What the table holds is the lattice parameter a, shear modulus, elastic constant C12 and density of 8 crystals of space group Pa-3, and every value comes from a PBE calculation run in GPAW 26.7.0. Here the method is PBE, which usually gives slightly larger volumes than measured and therefore slightly low densities.

```
crystal,a (Å),shear modulus (GPa),C12 (GPa),density (g/cm³)
SnO2,5.158,99,122,7.3
RuS2,5.649,122,59,6.1
ZnS2,5.992,34,56,4.0
RuSe2,5.996,94,55,8.0
PdAs2,6.078,51,57,7.6
AlAs,7.023,42,39,3.9
GaAs,7.070,39,34,5.4
InAs,7.542,26,32,5.9
```

As a rough rule in this table, a larger lattice parameter a goes along with a lower elastic constant C12, with some exceptions. Take PdAs2 and ZnS2, though. The lattice parameter a of PdAs2 is larger, 6.078 Å to 5.992 Å, but its elastic constant C12, at 57 GPa, is higher than the 56 GPa of ZnS2. Nothing in the table has an elastic constant C12 above that of SnO2, 122 GPa, or below that of InAs, 32 GPa. On average, the 4 crystals that contain arsenic come to an elastic constant C12 of 40 GPa, while the remaining crystals average 73 GPa. Here is a group trend. Moving one element down its column of the periodic table, the elastic constant C12 drops each time: AlAs 39 GPa, GaAs 34 GPa, InAs 32 GPa.